For 19 crystals that contain sulfur we have calculated the minimum direct gaps with PBE, and the runs were done in ABINIT. The results are tabulated below. The geometries used here come from an earlier relaxation with PBE+D3(BJ). Unlike the other columns, the mean atomic mass is not a computed quantity but follows from the formula.

<table>
<tr><th>crystal</th><th>structure</th><th>minimum direct gap (eV)</th><th>mean atomic mass (u)</th></tr>
<tr><td>GaInS2</td><td>R3m</td><td>0.9</td><td>62.2</td></tr>
<tr><td>WSeS</td><td>R3m</td><td>1.8</td><td>98.3</td></tr>
<tr><td>MoS2</td><td>R3m</td><td>1.8</td><td>53.4</td></tr>
<tr><td>WS2</td><td>R3m</td><td>1.9</td><td>82.7</td></tr>
<tr><td>Sb2S3</td><td>R-3m</td><td>0.2</td><td>67.9</td></tr>
<tr><td>InS</td><td>P-6m2</td><td>0.8</td><td>73.4</td></tr>
<tr><td>ZrHfSeS3</td><td>P3m1</td><td>1.2</td><td>74.1</td></tr>
<tr><td>WMoSeS3</td><td>P3m1</td><td>1.6</td><td>75.8</td></tr>
<tr><td>WMoS4</td><td>P-6m2</td><td>1.5</td><td>68.0</td></tr>
<tr><td>W2Se3S</td><td>P3m1</td><td>1.3</td><td>106.1</td></tr>
<tr><td>WMoS4</td><td>Pm</td><td>1.6</td><td>68.0</td></tr>
<tr><td>W3MoS8</td><td>P-6m2</td><td>1.5</td><td>75.3</td></tr>
<tr><td>BiSbS3</td><td>R3m</td><td>0.4</td><td>85.4</td></tr>
<tr><td>WSeS</td><td>P-3m1</td><td>1.7</td><td>98.3</td></tr>
<tr><td>GaS</td><td>P-6m2</td><td>1.6</td><td>50.9</td></tr>
<tr><td>Pt2SnS6</td><td>P-3m1</td><td>1.1</td><td>77.9</td></tr>
<tr><td>ZrPtS4</td><td>C2/m</td><td>0.7</td><td>69.1</td></tr>
<tr><td>MoSeS</td><td>P-3m1</td><td>1.6</td><td>69.0</td></tr>
<tr><td>Ga2SeS</td><td>R3m</td><td>1.1</td><td>62.6</td></tr>
</table>

No obvious pattern links the mean atomic mass of these crystals to their minimum direct gap. Minimum direct gap runs from 0.2 eV for Sb2S3 up to 1.9 eV for WS2.